Using GPAW 26.7.0 with SCAN, we calculated the formation energy and lattice parameter a for 7 crystals of space group P6_3/mmc. The table shows what came out.

| crystal | formation energy (eV/atom) | a (Å) |
|---|---|---|
| ScP | -1.66 | 3.74 |
| Li3Bi | -0.58 | 4.78 |
| ZrP | -1.56 | 3.70 |
| ScN | -2.10 | 3.71 |
| HfP | -1.40 | 3.65 |
| Li3Sb | -0.69 | 4.68 |
| Li3As | -0.80 | 4.36 |

- The formation energy and the lattice parameter a mostly rise together here.
- The tendency does not hold everywhere. Compare HfP and ScP: the formation energy is -1.40 eV/atom for HfP and -1.66 eV/atom for ScP, while the lattice parameter a is 3.65 Å for HfP and 3.74 Å for ScP, so the lattice parameter a of HfP is smaller.
- The series Li3As -0.80 eV/atom, Li3Sb -0.69 eV/atom, Li3Bi -0.58 eV/atom swaps one element for the next one down its group, and each step raises the formation energy.